Point defects in crystals that contain zirconium: gap between filled and empty levels and distance to the site's neighbours

Here are 11 point defects in crystals that contain zirconium, and for each one we've got the gap between filled and empty levels and distance to the site's neighbours, computed with PBEsol using the unnamed plane-wave code.

```
crystal	crystal structure	defect	gap between filled and empty levels (eV)	mean distance to neighbours (Å)
BaZrO3	cubic perovskite	8.33% P	0.00	2.5024
ZrTiSe4	–	Cl-doped, sheet, cell of 36 atoms	0.00	2.6333
Zr2HfGeO8	Pm	Ga-doped, cell of 24 atoms	0.04	1.9337
ZrTiO4	P2/c	V-doped, cell of 36 atoms	0.38	1.9580
Zr3Ni3Sb4	I-43d	Ir-doped, cell of 40 atoms	0.00	2.7001
Ba2ZrTiO6	Fm-3m	Hf-doped, cell of 40 atoms	2.43	2.0518
ZrHfSi2O8	Cm	Pd-doped, cell of 36 atoms	1.76	1.9684
Ba2ZrHfO6	P4/mmm	8.33% F	0.00	2.2413
Zr2Te3Se	–	Sb-doped, sheet, cell of 36 atoms	0.00	2.9887
ZrSe2	P2_1/c	As-doped, cell of 24 atoms	0.00	2.7505
ZrS3	–	4.17% Cl, sheet	0.00	2.6039
```

- Distance to the site's neighbours and gap between filled and empty levels mostly pull in opposite directions in this table.
- It doesn't hold for Hf-doped Ba2ZrTiO6 compared with Ga-doped Zr2HfGeO8. Its distance to the site's neighbours is larger (2.0518 Å against 1.9337 Å), yet its gap between filled and empty levels, at 2.43 eV, is larger than that of Ga-doped Zr2HfGeO8, at 0.04 eV.
- Take the 6 crystals that contain oxygen: mean distance to the site's neighbours 2.1093 Å. The others: mean distance to the site's neighbours 2.7353 Å.
- The range of distance to the site's neighbours runs from 1.9337 Å for Ga-doped Zr2HfGeO8 up to 2.9887 Å for Sb-doped Zr2Te3Se.